Below are calculated formation energy, mean nearest-neighbour distance and density for 9 crystals of space group Fm-3m. The method throughout is PET-OMat-S, and the code is UPET 0.3.1.

| crystal | formation energy (eV/atom) | mean nearest-neighbour distance (Å) | density (g/cm³) |
|---|---|---|---|
| Ba3WS6 | -1.227 | 2.7019 | 4.43 |
| Sr2NiWS6 | -0.849 | 2.5360 | 4.84 |
| Sr2FeWSe6 | -0.662 | 2.7040 | 5.89 |
| K2NaAlH6 | -0.270 | 2.0500 | 1.66 |
| Ni3Sn | -0.133 | 2.5642 | 9.43 |
| AlCu7 | -0.094 | 2.5777 | 8.09 |
| Cu6PtAs | -0.045 | 2.6403 | 10.39 |
| Cd7Ag | -0.002 | 3.1354 | 8.52 |
| Au3Si | 0.149 | 2.8312 | 14.71 |

If you sort by density, you will see the formation energy climb along with it for most of the crystals, though not for every one. Take Sr2NiWS6 (density 4.84 g/cm³, formation energy -0.849 eV/atom) and K2NaAlH6 (density 1.66 g/cm³, formation energy -0.270 eV/atom). The first has the higher density, but its formation energy is lower, which goes against the trend. Of all the entries, Au3Si has the highest formation energy, at 0.149 eV/atom, and Ba3WS6 has the lowest, at -1.227 eV/atom.